Point defects in crystals that contain cobalt: defect formation energy and density of states near the Fermi level

Listed are 8 point defects in crystals that contain cobalt. For each, defect formation energy and density of states near the Fermi level were calculated with PBEsol, using VASP 6.6.1.

| crystal | crystal structure | defect | defect formation energy (eV) | DOS within 0.4 eV of the Fermi level (states/eV per atom) |
|---|---|---|---|---|
| CaAl9CoAu | P-6m2 | Co interstitial, cell of 25 atoms | −0.2 | 0.33 |
| AlCoAg | I4mm | Co vacancy, cell of 26 atoms | 0.5 | 0.63 |
| Al5Co | P2/m | Al vacancy (next to 8 Al and 4 Co), cell of 35 atoms | 0.7 | 0.44 |
| In2Co3S2 | R-3m | In-on-Co antisite, cell of 28 atoms | 1.8 | 0.55 |
| ZrTiCoSi2 | I-4m2 | Co vacancy, cell of 24 atoms | 1.8 | 0.87 |
| CoO | R-3m | O vacancy, cell of 27 atoms | 2.6 | 0.94 |
| CoNi4Si10 | Immm | Ni vacancy (site 1 of 2), cell of 29 atoms | 2.6 | 0.27 |
| CoNiPtSi6 | P3m1 | Pt vacancy, cell of 35 atoms | 3.0 | 0.26 |

Among the crystals listed, density of states near the Fermi level is highest for the O vacancy in CoO and lowest for the Pt vacancy in CoNiPtSi6, with 0.94 states/eV per atom and 0.26 states/eV per atom respectively. There is no evident relation between density of states near the Fermi level and defect formation energy among these crystals.

All defects are neutral, and defect energies are given relative to the pure elements as the source and sink of atoms.